We calculated the electron affinity, band gap and surface energy of 9 films that contain oxygen with PBE as implemented in GPAW, and the table that follows reports the values obtained.

```
crystal        crystal structure    film  electron affinity (eV)  band gap (eV)  surface energy (J/m²)
Cu3AgO2(0001)               R-3m   6.2 Å                   4.461           1.00                    0.2
Bi2SeO2(101)              I4/mmm   3.7 Å                   3.463           1.69                    0.3
NaVO3(001)                  C2/c  11.2 Å                   4.021           2.92                    0.4
TaVO5(010)                P2_1/m   5.6 Å                   4.891           2.01                    0.4
Mg4CdO5(010)                Immm   6.6 Å                   2.867           2.14                    0.7
TiSiO4(100)                 Cmmm   9.5 Å                   6.779           0.69                    0.7
WO3(100)                  P4/ncc  13.4 Å                   7.621           0.88                    0.7
ZnGeO3(11-20)                R-3   7.6 Å                   5.498           1.74                    1.0
TiSi2O6(001)                C2/c   5.0 Å                   6.683           0.57                    1.7
```

On the whole, the electron affinity is smaller where the band gap is larger, even if not every pair of crystals follows this pattern. An exception to the trend appears when TaVO5(010) is compared with Bi2SeO2(101). The band gap of TaVO5(010), 2.01 eV, is larger than that of Bi2SeO2(101), 1.69 eV, and still its electron affinity is larger, 4.891 eV against 3.463 eV. Another exception is found when WO3(100) is compared with TiSi2O6(001). With 0.88 eV against 0.57 eV, WO3(100) has the larger band gap of the two, yet its electron affinity is larger, namely 7.621 eV as opposed to 6.683 eV for TiSi2O6(001). At the upper end of the band gap values stands NaVO3(001) with 2.92 eV, and at the lower end stands TiSi2O6(001) with 0.57 eV.